# Table: densities of states near the Fermi level for crystals that contain tungsten

This page gives calculated densities of states near the Fermi level for 14 crystals that contain tungsten. The calculations were done in VASP at the PBEsol level. All geometries were relaxed with PBE beforehand. The mean atomic mass is simply derived from the formula, so it does not depend on the calculations.

| crystal | structure | mean atomic mass (u) | DOS within 0.2 eV of the Fermi level (states/eV per atom) |
|---|---|---|---|
| TaW4 | Fmmm | 183.3 | 0.403 |
| TaW6 | Fmmm | 183.4 | 0.394 |
| MnWAs | P4/nmm | 104.6 | 1.001 |
| TiWC | P3m1 | 81.2 | 0.360 |
| TaW2Si5Ge | Cm | 84.6 | 0.257 |
| Ti4WCN4 | Imm2 | 44.3 | 0.448 |
| Cs2WCl2F4 | P4/mmm | 66.3 | 0.924 |
| NbW | P2_1/m | 138.4 | 0.661 |
| FeNiW6 | Pm-3 | 152.2 | 0.931 |
| Tl2WCl6 | Fm-3m | 89.5 | 1.185 |
| CoWSi4 | P4/mmm | 59.2 | 0.292 |
| WO2 | P4_2/mnm | 71.9 | 0.299 |
| NbW7 | Im-3m | 172.5 | 0.441 |
| TiW2 | Cmmm | 138.5 | 0.979 |

Tl2WCl6 comes out with the highest density of states near the Fermi level, at 1.185 states/eV per atom, while TaW2Si5Ge has the lowest density of states near the Fermi level, at 0.257 states/eV per atom. The mean atomic mass and the density of states near the Fermi level show no obvious trend against each other in this set.